The band gaps given below for 7 crystals of space group R-3 come from calculations with rSCAN in Quantum ESPRESSO 7.5. We took structures that had already been relaxed with PBEsol. The mean atomic mass needs no calculation, as it follows from the formula alone.

| crystal | mean atomic mass (u) | band gap (eV) |
|---|---|---|
| La2MnFeO6 | 48.46 | 0.0 |
| Ti3NiS6 | 39.47 | 0.0 |
| Ti3MnS6 | 39.09 | 0.0 |
| TiMnO3 | 30.16 | 1.9 |
| Li8HfO6 | 22.00 | 5.8 |
| Li8ZrO6 | 16.18 | 5.6 |
| C | 12.01 | 3.5 |

The mean atomic mass tends to run against the band gap, being lower for most crystals whose band gap is larger. A counterexample is Li8HfO6, whose band gap (5.8 eV) is larger than that of C (3.5 eV) but whose mean atomic mass (22.00 u) is higher than the value for C (12.01 u).